For 11 crystals that contain aluminium, the volume per atom, net spin moment per atom and formation energy given here were calculated with PBE, using VASP 6.6.1. The mean atomic mass follows from the formula, so it is not a calculated result.

| crystal | volume per atom (Å³) | net moment per atom (μB) | mean atomic mass (u) | formation energy (eV/atom) |
|---|---|---|---|---|
| Mn4AlCo8Si3 (R-3m) | 11.23 | 1.2 | 50.15 | -0.43 |
| AlFe2Co4Ge (P4/nmm) | 11.70 | 1.3 | 55.88 | -0.27 |
| AlCo2Cu (P-6m2) | 11.90 | 0.6 | 52.10 | 0.00 |
| La3Ti2AlO9 (P-3m1) | 11.96 | 0.1 | 45.56 | -3.21 |
| AlCoNi (half-Heusler) | 13.77 | 0.4 | 48.20 | 0.07 |
| Al5Co3Rh2 (P-6m2) | 14.01 | 0.6 | 51.75 | 0.01 |
| Mn3Al10Ga2 (Cm) | 14.58 | 0.0 | 38.27 | -0.19 |
| La2AlNi7Ge2 (P2/m) | 15.34 | 0.0 | 71.74 | -0.49 |
| V3Al9Ge (P6_3/mmc) | 15.84 | 0.0 | 36.02 | -0.16 |
| V3Al9Sn (P6_3/mmc) | 16.68 | 0.0 | 39.57 | -0.04 |
| LaMnAl4 (Pmma) | 18.87 | 0.3 | 50.30 | -0.36 |

- Among these crystals, AlCoNi has the highest formation energy, at 0.07 eV/atom, and La3Ti2AlO9 the lowest, at -3.21 eV/atom.
- The formation energy does not follow the mean atomic mass in any clear way here.
- For the 3 crystals in the table that contain lanthanum, the mean formation energy comes to -1.35 eV/atom. The remaining crystals have a mean of -0.13 eV/atom.